Gap between filled and empty levels and maximum shift of a host atom were calculated for 16 point defects in crystals that contain oxygen with r2SCAN in VASP 6.6.1 and are collected below.

| crystal | crystal structure | defect | gap between filled and empty levels (eV) | max. shift of a host atom (Å) |
|---|---|---|---|---|
| Cd2SnO4 | spinel | Cd vacancy, cell of 27 atoms | 0.000 | 0.19 |
| MgZn7O8 | Cm | Zn vacancy (site 1 of 5), cell of 31 atoms | 0.000 | 0.21 |
| BaSr7Ti8O24 | Pm-3m | Sr vacancy (site 3 of 3), cell of 39 atoms | 0.000 | 0.08 |
| Ag2PdO2 | Immm | Pd vacancy, cell of 34 atoms | 0.000 | 0.28 |
| CuBiSeO | P4/nmm | Bi-on-Cu antisite, cell of 32 atoms | 0.000 | 0.32 |
| HfO2 | P4_2/nmc | Hf vacancy, cell of 23 atoms | 1.005 | 0.29 |
| GaInCu2O4 | P-3m1 | O vacancy (next to 1 Cu and 3 Ga), cell of 31 atoms | 1.045 | 0.44 |
| Si3SnO8 | C2 | Si vacancy (site 1 of 2), cell of 23 atoms | 1.203 | 0.59 |
| GaInO3 | R32 | Ga-on-In antisite, cell of 40 atoms | 2.247 | 0.17 |
| Na2SeO4 | Fddd | Se vacancy, cell of 27 atoms | 2.359 | 0.37 |
| HfGeSn2O8 | Imm2 | Hf-on-Sn antisite (site 1 of 2), cell of 36 atoms | 2.668 | 0.02 |
| Mg2Al3GaO8 | Cm | O vacancy (site 7 of 8), cell of 27 atoms | 2.914 | 0.23 |
| Mg4SiGeO8 | P3m1 | O vacancy (site 3 of 4), cell of 27 atoms | 3.433 | 0.13 |
| SiGeO4 | Cmmm | O vacancy (next to 1 Ge and 2 Si), cell of 23 atoms | 3.724 | 0.69 |
| Y2TaNbO8 | C2 | O interstitial, cell of 25 atoms | 3.770 | 0.59 |
| Zr3HfO8 | Pmm2 | Hf-on-Zr antisite (site 2 of 2), cell of 24 atoms | 4.734 | 0.02 |

Averaged over the 3 crystals that contain silicon, the maximum shift of a host atom is 0.47 Å. Over the rest it is 0.25 Å. No clear relation between gap between filled and empty levels and maximum shift of a host atom in this table.